# Mean nearest-neighbour distance and energy above the bulk of single layers

Here are mean nearest-neighbour distance and energy above the bulk for 12 single layers. All values come from PET-MAD-S 1.6+D3(BJ) calculations run in UPET 0.3.1.

| crystal | mean nearest-neighbour distance (Å) | energy above the bulk (J/m²) |
|---|---|---|
| Bi2Te3 | 3.093 | 0.33 |
| Bi2SbAsTe5Se | 2.935 | 0.35 |
| Bi2Sb4Te3Se6 | 2.858 | 0.35 |
| Hf4TiSe10 | 2.628 | 0.36 |
| Hf3TiSe8 | 2.613 | 0.37 |
| LuYCl6 | 2.599 | 0.16 |
| MgSbSe3 | 2.543 | 0.34 |
| MoSe2 | 2.526 | 0.43 |
| Hf2TiSnS8 | 2.498 | 0.35 |
| Mo2Se3S | 2.464 | 0.43 |
| MoS2 | 2.405 | 0.45 |
| PtO2 | 2.033 | 0.47 |

Roughly speaking, energy above the bulk runs against mean nearest-neighbour distance: a larger mean nearest-neighbour distance mostly goes with a lower energy above the bulk. Compare Bi2SbAsTe5Se with LuYCl6: mean nearest-neighbour distance is 2.935 Å and 2.599 Å, energy above the bulk is 0.35 J/m² and 0.16 J/m². So Bi2SbAsTe5Se has the larger mean nearest-neighbour distance but the higher energy above the bulk. A close match in mean nearest-neighbour distance doesn't mean a close energy above the bulk. Compare Hf4TiSe10 (2.628 Å, 0.36 J/m²) with LuYCl6 (2.599 Å, 0.16 J/m²).